The table lists the maximum shift of a host atom and defect formation energy of 14 point defects in crystals that contain gallium, calculated with PET-OMat-S in UPET 0.3.1.

| crystal | crystal structure | defect | max. shift of a host atom (Å) | defect formation energy (eV) |
|---|---|---|---|---|
| GaInSbP | Pmm2 | P-on-Sb antisite, cell of 32 atoms | 0.212 | −0.40 |
| Al5GaAs3P2N | Cm | P-on-As antisite (site 2 of 3), cell of 36 atoms | 0.077 | −0.33 |
| AlGaO3 | R3c | Li interstitial, cell of 41 atoms | 0.284 | 0.48 |
| GaIn3Cu4O8 | P-3m1 | Cu vacancy (site 2 of 2), cell of 47 atoms | 0.125 | 0.96 |
| AlGaSbP | Pmm2 | P-on-Ga antisite, cell of 32 atoms | 0.194 | 1.67 |
| GaInSb2 | R3m | In vacancy, cell of 27 atoms | 0.535 | 1.83 |
| Ga2In3Sb2P3 | R3m | P-on-Ga antisite (site 2 of 2), cell of 30 atoms | 0.204 | 1.88 |
| Ga3SbAs2 | P3m1 | Sb vacancy (site 1 of 2), cell of 47 atoms | 0.488 | 2.21 |
| Al2Ga2GeO8 | C2/m | Ge-on-Ga antisite, cell of 26 atoms | 0.064 | 2.22 |
| AlGa2As3 | P-4m2 | Al interstitial, cell of 25 atoms | 1.830 | 2.60 |
| GaAlP2 | P-4m2 | P vacancy, cell of 31 atoms | 0.128 | 3.48 |
| Ga3AsP2 | I-4m2 | Ga vacancy (next to 4 P), cell of 29 atoms | 0.108 | 4.04 |
| AlGa4InN6 | P3m1 | Ga vacancy (site 4 of 4), cell of 35 atoms | 0.336 | 6.98 |
| Ga2CuAgO4 | P-6m2 | Ga vacancy, cell of 31 atoms | 0.164 | 7.08 |

The defect formation energy does not follow the maximum shift of a host atom in any clear way here. The mean maximum shift of a host atom is 0.626 Å for the 4 crystals that contain arsenic and 0.225 Å for all others. At the extremes of maximum shift of a host atom stand the Al interstitial in AlGa2As3 with 1.830 Å and the Ge-on-Ga antisite in Al2Ga2GeO8 with 0.064 Å. Each defect is neutral, and its energy refers to exchange of atoms with the pure elements.